# Crystals that contain oxygen: bulk modulus and Debye temperature

Here 14 crystals that contain oxygen are set side by side by their bulk modulus and Debye temperature. Every value was computed with MACE-MPA-0 using MACE. These calculations say nothing about whether each crystal can be made in practice, and a few of them have so far existed only on paper.

```
crystal             structure  bulk modulus (GPa)  elastic Debye temperature (K)
SiO2                   P6_222                 140                          541.4
NaLaZr2O6              P4/mmm                 166                          505.8
ScAlO3                   C2/m                 160                          711.5
AlIn3O6                   R32                 170                          490.1
Sr3ZrTiRuO9              P3m1                 151                          520.0
YAlO3        cubic perovskite                 191                          744.9
Y3InO6                     R3                 140                          441.6
V2MnCdO7                   C2                  90                          361.4
LaTaPb2O6                C2/m                 105                          272.6
Ni2PtTeO6                  R3                 153                          379.9
LiHgO                  P4/mmm                  69                          255.2
Lu3MgO                  Pm-3m                  81                          247.3
LuHf2NbO8                Cmm2                 189                          471.3
LaNbSiGeO8              I-4m2                 146                          389.7
```

Of all the crystals listed, YAlO3 has the highest Debye temperature, namely 744.9 K, and Lu3MgO the lowest, namely 247.3 K. In most cases, the crystals with the higher bulk modulus are also the ones with the higher Debye temperature. The trend does not always hold. LuHf2NbO8 has a higher bulk modulus than SiO2 (189 GPa against 140 GPa), yet its Debye temperature is lower: 471.3 K compared with 541.4 K. Among the 3 entries that contain aluminium, the mean Debye temperature is 648.8 K, while for the others it is 398.7 K. YAlO3 and LuHf2NbO8 are almost identical in bulk modulus, at 191 GPa and 189 GPa, yet their Debye temperature differs clearly: 744.9 K against 471.3 K.